The lattice parameter a, Fermi velocity and minimum optical phonon frequency of crystals with the antifluorite structure

The table below lists the lattice parameter a, Fermi velocity and minimum optical phonon frequency of 10 crystals with the antifluorite structure, all calculated with r2SCAN in GPAW 26.7.0.

| crystal | a (Å) | mean Fermi velocity (×10⁵ m/s) | min. optical phonon at Γ (cm⁻¹) |
|---|---|---|---|
| V2Co | 5.53 | 2.457 | 215.9 |
| In2Si | 6.70 | 9.110 | 104.6 |
| In2Au | 6.57 | 12.262 | 116.6 |
| Ga2Pt | 5.94 | 11.450 | 163.4 |
| In2Pt | 6.40 | 11.990 | 136.4 |
| Al2Pt | 5.91 | 10.463 | 236.3 |
| Zn2Sn | 6.35 | 11.791 | 108.2 |
| Al2Ni | 5.64 | 9.240 | 280.1 |
| In2Ni | 6.16 | 10.101 | 139.7 |
| In2Pb | 7.30 | 7.797 | 79.2 |

The values of minimum optical phonon frequency span the interval between In2Pb, at 79.2 cm⁻¹, and Al2Ni, at 280.1 cm⁻¹. The lattice parameter a and the minimum optical phonon frequency tend to move in opposite directions: most crystals with a larger lattice parameter a have a lower minimum optical phonon frequency. The comparison of In2Au with Zn2Sn runs against this pattern. Although In2Au has a larger lattice parameter a (6.57 Å versus 6.35 Å), its minimum optical phonon frequency of 116.6 cm⁻¹ is higher than that of Zn2Sn (108.2 cm⁻¹). Of the crystals listed, 5 contain indium. Their mean minimum optical phonon frequency is 115.3 cm⁻¹, while the mean for all others is 200.8 cm⁻¹.